**Distance to the site's neighbours and change in volume per atom of nickel-doped crystals that contain palladium**

Here you will find 17 nickel-doped crystals that contain palladium, each with its distance to the site's neighbours and change in volume per atom. None of these values are measured. They come from PBEsol calculations run in VASP.

| crystal | crystal structure | defect | mean distance to neighbours (Å) | change in volume (%) |
|---|---|---|---|---|
| PdIrGe | P4/nmm | Ni-doped, cell of 24 atoms | 2.68 | -1.71 |
| Co5Pd | R32 | Ni-doped, cell of 24 atoms | 2.51 | 0.03 |
| MgAuPd6 | P4/mmm | Ni-doped, cell of 32 atoms | 2.74 | -0.73 |
| FePd | R-3m | Ni-doped, cell of 32 atoms | 2.65 | -0.20 |
| FePdSi4 | R-3m | Ni-doped, cell of 24 atoms | 2.35 | -2.68 |
| PdIr2 | I4/mmm | Ni-doped, −0.8% biaxial strain in the (001) plane, cell of 27 atoms | 2.68 | -0.48 |
| PdPtSi | I-4m2 | Ni-doped, +3% biaxial strain in the (001) plane, cell of 24 atoms | 2.67 | -0.64 |
| Pd2Pt3 | C2/m | Ni-doped, cell of 30 atoms | 2.71 | -0.79 |
| Rb2Pd3Se4 | Fddd | Ni-doped, cell of 36 atoms | 2.32 | -0.88 |
| TiPd2 | I4/mmm | Ni-doped, cell of 27 atoms | 2.84 | -0.97 |
| LiPd | CsCl type | Ni-doped, cell of 32 atoms | 2.53 | -0.87 |
| AuPd | R-3m | Ni-doped, +1% biaxial strain in the (0001) plane, cell of 32 atoms | 2.79 | -0.50 |
| Y3Pd4 | R-3 | Ni-doped, cell of 28 atoms | 2.86 | -0.52 |
| Pd | fcc | Ni-doped, cell of 27 atoms | 2.70 | -0.91 |
| LiAl2AgPd4 | R-3m | Ni-doped, cell of 32 atoms | 2.77 | -1.50 |
| Ti5Pd3Si8 | Pm | Ni-doped, cell of 32 atoms | 2.49 | -0.95 |
| Ga5Pd | I4/mcm | Ni-doped, cell of 24 atoms | 2.56 | -1.87 |

Of the crystals listed, Ni-doped Y3Pd4 has the largest distance to the site's neighbours (2.86 Å) and Ni-doped Rb2Pd3Se4 the smallest (2.32 Å). Knowing the change in volume per atom of a crystal in this table tells you little about its distance to the site's neighbours. On average, the distance to the site's neighbours is 2.50 Å for the 3 crystals that contain silicon, and 2.67 Å for the rest.